**Computed mean nearest-neighbour distance and surface energy of films with (110) faces that contain ruthenium**

Covered here: 7 films with (110) faces that contain ruthenium, each with its mean nearest-neighbour distance and surface energy as calculated by PET-OMat-S in UPET 0.3.1.

```json
[
  {"crystal": "RuOsB4(110)", "crystal structure": "Pmm2", "film": "4.9 Å", "mean nearest-neighbour distance (Å)": 1.855, "surface energy (J/m²)": 1.9},
  {"crystal": "Co3Ni2Ru(110)", "crystal structure": "Pmmm", "film": "8.1 Å", "mean nearest-neighbour distance (Å)": 2.442, "surface energy (J/m²)": 2.1},
  {"crystal": "V2FeRu(110)", "crystal structure": "P4/mmm", "film": "6.2 Å", "mean nearest-neighbour distance (Å)": 2.457, "surface energy (J/m²)": 2.4},
  {"crystal": "CrRu2Si(110)", "crystal structure": "Heusler", "film": "4.1 Å", "mean nearest-neighbour distance (Å)": 2.469, "surface energy (J/m²)": 2.4},
  {"crystal": "Al4CoRh2Ru(110)", "crystal structure": "P4mm", "film": "8.3 Å", "mean nearest-neighbour distance (Å)": 2.517, "surface energy (J/m²)": 2.0},
  {"crystal": "Al4CoPtRu2(110)", "crystal structure": "P4/mmm", "film": "10.5 Å", "mean nearest-neighbour distance (Å)": 2.531, "surface energy (J/m²)": 1.8},
  {"crystal": "Al5CoRu4(110)", "crystal structure": "P4/mmm", "film": "6.3 Å", "mean nearest-neighbour distance (Å)": 2.545, "surface energy (J/m²)": 2.1}
]
```

Here, surface energy and mean nearest-neighbour distance show no consistent connection. Crystals that contain aluminium, 3 in all, reach a mean surface energy of 2.0 J/m². The remaining ones come to 2.2 J/m².